The mean nearest-neighbour distance and Debye temperature were calculated for 20 crystals of three elements. The method is PBEsol. The program is the unnamed code.

| crystal | mean nearest-neighbour distance (Å) | elastic Debye temperature (K) |
|---|---|---|
| ScPtSb (half-Heusler) | 2.733 | 299 |
| ZnNiPb2 (P-3m1) | 2.628 | 196 |
| In2Ni3Sn (P6/mmm) | 2.597 | 329 |
| Ag2SiTe3 (Cmc2_1) | 2.582 | 176 |
| Cd6SeS5 (P31m) | 2.530 | 210 |
| Cu2SiTe3 (Imm2) | 2.525 | 238 |
| V2Ru3Ge2 (R3m) | 2.473 | 421 |
| AlCoCu (I4mm) | 2.429 | 495 |
| Mg2Ni3N (R-3m) | 2.305 | 462 |
| Ru4Si3C (R3) | 2.191 | 508 |
| NbAlC2 (P-6m2) | 2.175 | 739 |
| LuScF6 (P2/m) | 2.134 | 402 |
| Sc5GaN6 (P-62m) | 2.070 | 588 |
| Al2PN (Pmn2_1) | 2.018 | 582 |
| Hf3TiO8 (Immm) | 2.010 | 513 |
| BaW2O6 (C2/m) | 1.986 | 323 |
| Lu2Ge2O7 (Fd-3m) | 1.964 | 571 |
| Li2FeO2 (Immm) | 1.917 | 608 |
| TaGaO4 (C2/m) | 1.890 | 445 |
| MgGeN2 (P3m1) | 1.876 | 587 |

The Debye temperature and the mean nearest-neighbour distance tend to move in opposite directions. A higher Debye temperature mostly goes with a smaller mean nearest-neighbour distance. One exception is NbAlC2. It has a higher Debye temperature than TaGaO4 (739 K against 445 K), but a larger mean nearest-neighbour distance (2.175 Å against 1.890 Å). In2Ni3Sn and BaW2O6 have nearly the same Debye temperature, 329 K and 323 K. Their mean nearest-neighbour distance differs clearly: 2.597 Å against 1.986 Å.